On the mean nearest-neighbour distance and formation energy of crystals of space group I4mm that contain phosphorus

The following table gathers calculated mean nearest-neighbour distance and formation energy for 6 crystals of space group I4mm that contain phosphorus. The calculations were performed in GPAW at the PBE level. Unlike the other columns, the mean atomic mass is fixed by the formula alone and was not calculated.

```
crystal       mean atomic mass (u)  mean nearest-neighbour distance (Å)  formation energy (eV/atom)
Li3Be4AgP4                    24.1                                2.353                      -0.466
LiBe4Ag3P4                    40.9                                2.350                      -0.181
SnP                           74.8                                2.634                      -0.032
BaCu2PBr                      75.1                                2.708                      -0.774
Sr4Sn2BiSbP4                  86.9                                2.694                      -0.719
Ba2Pd4SbAsP2                  95.9                                2.688                      -0.748
```

In most cases, the crystal with the higher formation energy of a given pair is the one with the smaller mean nearest-neighbour distance. Compare SnP with Li3Be4AgP4: the formation energy is higher for SnP (-0.032 eV/atom, against -0.466 eV/atom), whereas the mean nearest-neighbour distance is larger (2.634 Å, against 2.353 Å). No crystal in the table exceeds BaCu2PBr in mean nearest-neighbour distance (2.708 Å), and none falls below LiBe4Ag3P4 (2.350 Å).

These results do not show that all of the crystals can be made. Some of them have so far been described only on paper.